The following table lists 7 crystals of space group Cm that contain phosphorus together with their Grüneisen parameter, longitudinal speed of sound, heat capacity at 300 K and minimum optical phonon frequency, values that were obtained from PET-OMAD-S calculations carried out in UPET.

```
crystal    Grüneisen parameter at 300 K  longitudinal speed of sound (km/s)  isobaric heat capacity at 300 K (J/(K·mol of atoms))  min. optical phonon at Γ (cm⁻¹)
B3SbAsP                            0.66                                7.21                                                    17                           138.05
Al2GaPN2                           0.75                                7.98                                                    18                           164.19
Al3SbAsP                           0.42                                5.53                                                    22                            75.75
Al2GaAs2P                          0.47                                5.62                                                    22                            78.63
Al2GaSb2P                          0.51                                4.83                                                    23                            59.69
Ga3SbAsP                           0.65                                4.65                                                    23                            65.07
In3SbAsP                           0.55                                3.94                                                    24                            45.48
```

In most cases, a crystal whose minimum optical phonon frequency is higher than that of another has the lower heat capacity at 300 K of the two, though some pairs depart from this pattern. Al2GaPN2 runs against this tendency: its minimum optical phonon frequency of 164.19 cm⁻¹ is higher than that of B3SbAsP (138.05 cm⁻¹), yet its heat capacity at 300 K, 18 J/(K·mol of atoms), is higher than the 17 J/(K·mol of atoms) found for B3SbAsP. A steady rise in the heat capacity at 300 K is found along B3SbAsP 17 J/(K·mol of atoms), Al3SbAsP 22 J/(K·mol of atoms), Ga3SbAsP 23 J/(K·mol of atoms), In3SbAsP 24 J/(K·mol of atoms), where one element is exchanged for the next one down its group.

Calculations like these leave open whether all of the crystals can be produced, and a number of them have so far existed only on paper.